**Crystals that contain manganese: Poisson's ratio and density**

Below are 11 crystals that contain manganese. For each one, the table gives Poisson's ratio and density. The values come from MACE-MPA-0 calculations in MACE 0.3.16.

| crystal | structure | Poisson's ratio | density (g/cm³) |
|---|---|---|---|
| MnFePdPt | Pmmm | 0.32 | 11.9 |
| MnCoNiPt | Pmmm | 0.27 | 11.9 |
| HfNb2MnP2 | Pmn2_1 | 0.32 | 8.8 |
| MnCo3 | P4/mmm | 0.36 | 8.4 |
| MnAl2Mo3 | P4mm | 0.32 | 7.5 |
| MnCd3O4 | P4/mmm | 0.34 | 7.2 |
| MnZn2Al2Ni3 | P4mm | 0.33 | 6.9 |
| MnCdTe2 | C2/m | 0.32 | 6.6 |
| ScMnCo | Amm2 | 0.33 | 6.3 |
| MnGe3TeSe3 | P4/mmm | 0.27 | 5.7 |
| MnGa2O4 | spinel | 0.34 | 5.4 |

There is no clear link between Poisson's ratio and density in these data.